Calculated minimum direct gap and effective electron mass of crystals that contain nitrogen

The table below lists the minimum direct gap and effective electron mass of 9 crystals that contain nitrogen, as calculated with AM05 in VASP 6.6.1. All structures entered the calculations in the form obtained from an earlier relaxation with PBEsol. It should be kept in mind that the mean atomic mass follows from the formula alone and is not a computed result.

```
crystal	minimum direct gap (eV)	mean atomic mass (u)	electron mass (mₑ)
HgN2 (C2/m)	1.0	76.2	0.166
GeSn2N4 (P2_1/m)	0.6	52.3	0.136
Hf3Si3N8 (R3)	2.7	52.3	1.009
Ge3N2O3 (Cmc2_1)	1.5	36.7	0.216
Ge2SiN4 (Pm)	2.9	32.8	0.340
ScAl2N3 (P6_3mc)	3.2	23.5	0.864
Si5GeN8 (Cc)	4.2	23.2	0.525
Si5GeN8 (R-3m)	2.4	23.2	0.334
Al2BN3 (P6_3mc)	4.6	17.8	0.502
```

A general tendency may be observed here: the larger the effective electron mass, the larger, as a rule, the minimum direct gap. One exception is Hf3Si3N8. Its effective electron mass of 1.009 mₑ exceeds the 0.502 mₑ of Al2BN3, while its minimum direct gap, at 2.7 eV, is smaller than that of Al2BN3, at 4.6 eV. Grouping the table, we obtain a mean effective electron mass of 0.310 mₑ for the 5 crystals that contain germanium and of 0.635 mₑ for all others.